### Crystals of space group Pm: minimum optical phonon frequency, bulk modulus, shear modulus and Poisson's ratio

The table lists minimum optical phonon frequency, bulk modulus, shear modulus and Poisson's ratio for 13 crystals of space group Pm, calculated with PET-OMat-S in UPET.

| crystal | min. optical phonon at Γ (cm⁻¹) | bulk modulus (GPa) | shear modulus (GPa) | Poisson's ratio |
|---|---|---|---|---|
| Ta2WCN2 | 141.19 | 310.9 | 161.5 | 0.2786 |
| IrRu3Si4 | 106.55 | 219.2 | 108.7 | 0.2872 |
| Ti3CoNi4Si4 | 104.68 | 172.3 | 71.9 | 0.3168 |
| Co4SiGe3 | 103.18 | 157.5 | 58.0 | 0.3361 |
| Fe3Co2Ni6Pd | 102.06 | 173.2 | 76.9 | 0.3067 |
| Fe3Co3Ni5Pt | 88.95 | 175.6 | 90.1 | 0.2810 |
| La2ScTiO6 | 80.61 | 91.3 | 42.3 | 0.2994 |
| Mg2CdCoO4 | 77.47 | 109.2 | 34.5 | 0.3570 |
| ZrHf2N4 | 65.09 | 127.5 | 42.4 | 0.3503 |
| CuAg3Pd2Sn2 | 60.04 | 101.2 | 19.9 | 0.4078 |
| Zn3Pt3Sn2 | 48.64 | 91.5 | 27.3 | 0.3641 |
| V3Bi3N8 | 47.70 | 54.6 | 21.5 | 0.3261 |
| CdHg5Te6 | 24.38 | 34.1 | 15.8 | 0.2996 |

The highest minimum optical phonon frequency in the table belongs to Ta2WCN2 (141.19 cm⁻¹), the lowest minimum optical phonon frequency to CdHg5Te6 (24.38 cm⁻¹). Crystals with a higher shear modulus tend to have a higher minimum optical phonon frequency. Against the trend, Fe3Co3Ni5Pt, although its shear modulus (90.1 GPa) is higher than that of Ti3CoNi4Si4 (71.9 GPa), has a minimum optical phonon frequency of 88.95 cm⁻¹, which is lower than the 104.68 cm⁻¹ of Ti3CoNi4Si4. The 3 crystals that contain silicon have a mean minimum optical phonon frequency of 104.80 cm⁻¹, the remaining ones a mean of 73.61 cm⁻¹.